The mean nearest-neighbour distance, electron affinity, ionisation energy and minimum direct gap in this table were calculated for 17 sheets that contain oxygen with r2SCAN. The calculations were run in VASP 6.6.1.

| crystal | form | mean nearest-neighbour distance (Å) | electron affinity (eV) | ionisation energy (eV) | minimum direct gap (eV) |
|---|---|---|---|---|---|
| ZrMo2O8 | single layer | 1.783 | 5.49 | 9.2 | 3.8 |
| SnO2 | single layer | 2.096 | 5.35 | 8.7 | 4.0 |
| GeSnO4 | single layer | 1.955 | 5.21 | 8.8 | 3.8 |
| WO2 | single layer | 2.044 | 5.12 | 6.6 | 2.1 |
| ZnMoTeO6 | single layer | 1.851 | 4.76 | 8.1 | 3.6 |
| BiBrO | single layer | 2.617 | 4.75 | 7.6 | 3.4 |
| BiClO | single layer | 2.566 | 4.56 | 7.7 | 3.9 |
| NbIBrO | single layer | 2.296 | 4.48 | 5.6 | 1.2 |
| TaIBrO | single layer | 2.333 | 4.05 | 5.3 | 1.4 |
| Tl2O | parallel, Tl over Tl | 2.540 | 3.91 | 4.8 | 0.9 |
| ZrO2 | single layer | 2.115 | 3.22 | 8.2 | 5.3 |
| ZrHfO4 | single layer | 2.093 | 3.15 | 8.2 | 5.2 |
| BiOF | single layer | 2.415 | 2.88 | 7.2 | 4.4 |
| Ge3Sb2O9 | single layer | 1.775 | 1.99 | 6.7 | 4.7 |
| AlClO | single layer | 2.006 | 1.32 | 8.2 | 7.2 |
| K2O | single layer | 2.630 | 0.92 | 1.7 | 0.9 |
| Cs2O | single layer | 2.860 | 0.77 | 1.7 | 1.3 |

Although their ionisation energies are close (8.1 eV for ZnMoTeO6, 8.2 eV for AlClO), the minimum direct gaps of ZnMoTeO6 and AlClO differ clearly: 3.6 eV against 7.2 eV. As a rule, though with some exceptions, the crystals with the higher ionisation energies also have the larger minimum direct gaps. Not every pair follows the pattern. For ZrMo2O8 and Ge3Sb2O9, the ionisation energies are 9.2 eV and 6.7 eV, so ZrMo2O8 has the higher ionisation energy, yet the minimum direct gaps are 3.8 eV and 4.7 eV, and the minimum direct gap of ZrMo2O8 is the smaller one. The 3 crystals that contain zirconium have a mean ionisation energy of 8.5 eV, and the others one of 6.3 eV.